This table holds calculated work function and surface energy for 12 films with (111) faces. The calculations used PBE and were run in Quantum ESPRESSO.

```
crystal     crystal structure    film  work function (eV)  surface energy (J/m²)
YIn3(111)          Cu3Au type   5.4 Å                 3.5                    0.7
W(111)                    bcc  13.8 Å                 4.2                    3.6
InAg3(111)         Cu3Au type   9.8 Å                 4.4                    0.6
InNi3(111)         Cu3Au type   4.3 Å                 4.6                    1.3
NbRu3(111)         Cu3Au type   9.0 Å                 4.6                    2.2
Cu(111)                   fcc   6.3 Å                 4.8                    1.4
GaFe3(111)         Cu3Au type   4.2 Å                 4.8                    1.8
MgTe2(111)               Pa-3   8.2 Å                 4.8                    0.5
Ag2Ru(111)       antifluorite  10.8 Å                 4.8                    0.8
Au(111)                   bcc  12.4 Å                 4.9                    0.9
NiCu2(111)           fluorite   9.5 Å                 5.1                    1.0
Ni3Pt(111)         Cu3Au type   6.3 Å                 5.2                    1.8
```

The surface energy is highest for W(111) (3.6 J/m²) and lowest for MgTe2(111) (0.5 J/m²). In this table, the surface energy and the work function show no clear relation.